For 15 films that contain fluorine, the band gap, mean nearest-neighbour distance and ionisation energy were calculated with r2SCAN using VASP, and the table gives the results.

| crystal | crystal structure | film | band gap (eV) | mean nearest-neighbour distance (Å) | ionisation energy (eV) |
|---|---|---|---|---|---|
| PbF2(001) | P4_12_12 | 10.0 Å | 4.448 | 2.318 | 6.64 |
| NaMoF6(001) | Fm-3m | 8.3 Å | 0.548 | 1.928 | 6.13 |
| MgF2(101) | rutile | 10.3 Å | 7.054 | 1.943 | 8.80 |
| RbNaF2(110) | P4/mmm | 7.9 Å | 5.217 | 2.437 | 5.76 |
| Rb2SiF6(110) | Fm-3m | 6.1 Å | 7.662 | 1.956 | 8.46 |
| ScOF(010) | P2_1/c | 7.7 Å | 3.147 | 2.006 | 3.98 |
| SrF2(111) | fluorite | 13.2 Å | 7.227 | 2.497 | 8.09 |
| NaBF4(001) | Cmcm | 3.4 Å | 8.586 | 1.562 | 9.62 |
| RbAsF6(11-20) | R-3 | 11.4 Å | 6.440 | 1.892 | 9.91 |
| YOF(100) | P4/nmm | 5.7 Å | 3.875 | 2.238 | 4.83 |
| BaCdAsF(100) | P4/nmm | 6.6 Å | 0.897 | 2.609 | 3.61 |
| LuF3(11-20) | P-3m1 | 5.8 Å | 6.529 | 2.148 | 7.81 |
| LuOF(0001) | R-3m | 12.4 Å | 5.059 | 2.261 | 6.76 |
| ZnF2(001) | rutile | 4.7 Å | 4.513 | 1.882 | 7.99 |
| CaZnF4(001) | I4_1/a | 11.0 Å | 5.759 | 1.982 | 8.64 |

The ionisation energy ranges from 3.61 eV for BaCdAsF(100) to 9.91 eV for RbAsF6(11-20). The band gap and the ionisation energy mostly rise together across the table. The tendency fails for Rb2SiF6(110) and RbAsF6(11-20). Although Rb2SiF6(110) has the larger band gap, 7.662 eV against 6.440 eV, its ionisation energy of 8.46 eV is lower than the 9.91 eV of RbAsF6(11-20). Averaged over the 3 crystals that contain oxygen, the ionisation energy is 5.19 eV, against 7.62 eV for the rest.